Calculated mean nearest-neighbour distance, band gap and surface energy of films with (100) faces that contain oxygen

Every value in the table below is a calculated one: CP2K was used with PBE+D3 to obtain the mean nearest-neighbour distance, band gap and surface energy of 8 films with (100) faces that contain oxygen.

| crystal | crystal structure | film | mean nearest-neighbour distance (Å) | band gap (eV) | surface energy (J/m²) |
|---|---|---|---|---|---|
| AlNO4(100) | P2_1 | 11.6 Å | 1.43 | 1.9 | -0.43 |
| CsO2(100) | I4/mmm | 4.5 Å | 1.92 | 0.0 | 0.29 |
| CuBiTeO(100) | P4/nmm | 4.0 Å | 2.30 | 0.0 | 0.55 |
| Al2O3(100) | C2/m | 5.8 Å | 1.80 | 4.3 | 0.87 |
| LaCuSeO(100) | P4/nmm | 4.1 Å | 2.36 | 1.2 | 0.88 |
| Bi2SO2(100) | I4/mmm | 5.7 Å | 2.41 | 0.0 | 1.05 |
| BAsO4(100) | I-4 | 4.5 Å | 1.50 | 2.6 | 1.30 |
| SnO2(100) | rutile | 4.8 Å | 2.05 | 1.5 | 1.31 |

The mean nearest-neighbour distance is largest for Bi2SO2(100) (2.41 Å) and smallest for AlNO4(100) (1.43 Å). Crystals with a larger mean nearest-neighbour distance tend to have a smaller band gap, although the trend is not strict. One exception is worth pointing out: Al2O3(100) has a larger mean nearest-neighbour distance than AlNO4(100) (1.80 Å against 1.43 Å), but its band gap is larger, 4.3 eV compared with 1.9 eV.